# Calculated density and volume per atom of crystals that contain scandium

The table below lists the density and volume per atom of 19 crystals that contain scandium, calculated with PBE in VASP 6.6.1. The mean atomic mass column needs no calculation of the crystal. The formula fixes it.

| crystal | structure | density (g/cm³) | mean atomic mass (u) | volume per atom (Å³) |
|---|---|---|---|---|
| Sc3TeBr | Pm-3m | 4.5 | 68.5 | 25.1 |
| ScTiTe3 | cubic perovskite | 5.2 | 95.1 | 30.1 |
| NaSc | CsCl type | 2.0 | 34.0 | 27.9 |
| Sc2Re | P6/mmm | 8.3 | 92.0 | 18.3 |
| Sc5Al | P-6m2 | 3.0 | 42.0 | 23.5 |
| Sc3BP2 | P6/mmm | 2.6 | 34.6 | 21.8 |
| Sc2Ta | cubic Laves | 7.1 | 90.3 | 21.0 |
| Sc2As3Se3 | I4/mmm | 5.2 | 68.9 | 22.0 |
| Sc3C | P-6m2 | 3.1 | 36.7 | 19.5 |
| CaScBe2 | P6_3/mmc | 2.0 | 25.8 | 21.1 |
| Lu3Sc2O | P-6m2 | 7.4 | 105.1 | 23.7 |
| Sc3AuB | P6_3/mmc | 6.1 | 68.5 | 18.6 |
| ScAs4 | P6/mmm | 4.1 | 68.9 | 27.7 |
| Sc4Be | Pm-3m | 2.7 | 37.8 | 23.6 |
| Sc3Cu2 | P-3m1 | 4.3 | 52.4 | 20.0 |
| KScSe2 | Pmmn | 3.8 | 60.5 | 26.8 |
| Sc7As | P4/mmm | 3.6 | 48.7 | 22.6 |
| Sc2Ge | P4/mmm | 3.2 | 54.2 | 28.3 |
| Sc4Te | Im-3m | 3.5 | 61.5 | 29.1 |

There is a clear tendency in the table. Crystals whose density is higher usually have a mean atomic mass that is higher. One pair that goes against it is Sc3Cu2 (density 4.3 g/cm³, mean atomic mass 52.4 u) and Sc4Te (density 3.5 g/cm³, mean atomic mass 61.5 u). Sc3Cu2 has the higher density, yet its mean atomic mass is lower. Although the atoms of Sc4Te are heavier than those of Sc3Cu2, it is the less dense of the two, because its volume per atom of 29.1 Å³ is larger than the 20.0 Å³ of Sc3Cu2. Likewise, Sc3TeBr has a higher density than ScAs4 (4.5 g/cm³ and 4.1 g/cm³), while its mean atomic mass is lower (68.5 u and 68.9 u). ScAs4 is less dense than Sc3TeBr even with heavier atoms, since each atom takes up more space: 27.7 Å³ for ScAs4 and 25.1 Å³ for Sc3TeBr.